## Work function and surface energy of films that contain copper

Here we compare 10 films that contain copper by their work function and surface energy. All values come from calculations with PBE in Quantum ESPRESSO.

| crystal | crystal structure | film | work function (eV) | surface energy (J/m²) |
|---|---|---|---|---|
| CuRu3(11-20) | P-6m2 | 5.4 Å | 4.4 | 2.83 |
| Fe2NiCu(110) | P4/mmm | 5.4 Å | 4.5 | 2.07 |
| CoNiCuIr(110) | Pmm2 | 6.4 Å | 5.1 | 1.88 |
| TiCu2Mo(100) | Pmn2_1 | 6.6 Å | 4.5 | 1.73 |
| Al2CuRu(110) | P4/mmm | 4.3 Å | 4.6 | 1.65 |
| NiCu5(010) | C2/m | 5.4 Å | 4.7 | 1.64 |
| ZnCu4(110) | I4/m | 8.2 Å | 4.3 | 1.58 |
| Al6Cu2Ru(10-10) | P-3m1 | 3.5 Å | 4.1 | 1.44 |
| CuAu2(0001) | P-3m1 | 20.1 Å | 4.9 | 0.57 |
| CuS2(001) | Pa-3 | 11.6 Å | 5.2 | 0.16 |

The work function does not follow the surface energy in any clear way here. Of all entries, CuRu3(11-20) has the highest surface energy, at 2.83 J/m², and CuS2(001) the lowest surface energy, at 0.16 J/m².